SIESTA 5.4.2 was used to compute the maximum atomic spin moment and maximum gap near the Fermi level of 11 point defects in crystals that contain oxygen with PBE. The table collects the results. The atom positions and cell shapes come from an earlier relaxation with PBEsol.

| crystal | crystal structure | defect | max. spin moment of an atom (μB) | max. gap near the Fermi level (eV) |
|---|---|---|---|---|
| LaAlO3 | Imma | Zr-doped, cell of 40 atoms | 0.617 | 3.1 |
| LiNbO3 | C2/m | Co-doped, cell of 30 atoms | 2.058 | 1.1 |
| Sc2O3 | Ia-3 | Sc interstitial, cell of 41 atoms | 0.228 | 3.4 |
| GeO2 | P3_221 | 16.7% N | 0.883 | 1.3 |
| WO3 | P2_1/c | 4.17% N | 0.625 | 0.3 |
| GaInO3 | R32 | In vacancy, cell of 39 atoms | 0.499 | 1.4 |
| Sc2GaInO6 | R3 | In vacancy, cell of 39 atoms | 0.506 | 3.2 |
| AlInCdO4 | R3m | In vacancy, cell of 27 atoms | 0.410 | 1.2 |
| HfO2 | P2_1/c | La-doped, cell of 24 atoms | 0.161 | 4.0 |
| Na2CO3 | C2/m | 12.5% B | 0.279 | 4.0 |
| TiMnO3 | R-3 | In-doped, cell of 40 atoms | 4.315 | 0.9 |

Sort the crystals by maximum gap near the Fermi level, and the maximum atomic spin moment mostly falls as you go. The tendency does not hold for Zr-doped LaAlO3 and the In vacancy in AlInCdO4. With 3.1 eV against 1.2 eV, Zr-doped LaAlO3 has the larger maximum gap near the Fermi level, but with 0.617 μB against 0.410 μB, its maximum atomic spin moment is larger.